For 9 crystals with the Heusler structure, maximum zone-centre phonon frequency without LO shift and elastic constant C12 were computed at the PBE level with GPAW 26.7.0, as listed below.

| crystal | max. phonon at Γ, no LO shift (cm⁻¹) | C12 (GPa) |
|---|---|---|
| RbKAu2 | 93 | 8.2 |
| LiGa2Ni | 405 | 76.7 |
| LiGa2Pd | 340 | 79.0 |
| LiCrRu2 | 505 | 164.5 |
| Hf2NiRu | 161 | 150.0 |
| CuRh2Sn | 197 | 153.5 |
| Al2CoCu | 316 | 131.2 |
| LiGa2Pt | 335 | 95.5 |
| Ta2CoMo | 233 | 154.9 |

The maximum zone-centre phonon frequency without LO shift and the elastic constant C12 do not follow each other in any clear way here. LiGa2Ni 405 cm⁻¹, LiGa2Pd 340 cm⁻¹, LiGa2Pt 335 cm⁻¹. The maximum zone-centre phonon frequency without LO shift decreases at every step down the group.